### Mean nearest-neighbour distance and density of crystals of two elements: Calculated Values

The mean nearest-neighbour distance and density of 11 crystals of two elements were computed in SevenNet at the SevenNet-l3i5 level and are listed here.

| crystal | structure | mean nearest-neighbour distance (Å) | density (g/cm³) |
|---|---|---|---|
| LiCl | CsCl type | 2.834 | 2.01 |
| TiC | zinc blende | 2.049 | 3.75 |
| IrRu11 | Pmm2 | 2.667 | 12.90 |
| NiW | R-3m | 2.654 | 14.54 |
| Ni4W | I4/m | 2.535 | 11.88 |
| CuS | rock salt | 2.450 | 5.40 |
| PtTe | R-3m | 2.628 | 11.33 |
| InNi2 | P6_3/mmc | 2.531 | 9.16 |
| NaS | zinc blende | 2.776 | 1.39 |
| TiAu2 | I4/mmm | 2.812 | 14.14 |
| Au2O3 | Fdd2 | 2.015 | 10.44 |

LiCl has the largest mean nearest-neighbour distance, 2.834 Å, while Au2O3 has the smallest, 2.015 Å. In this table, the mean nearest-neighbour distance and the density show no clear relation. LiCl and TiAu2 match closely in mean nearest-neighbour distance (2.834 Å, 2.812 Å) yet not in density (2.01 g/cm³, 14.14 g/cm³).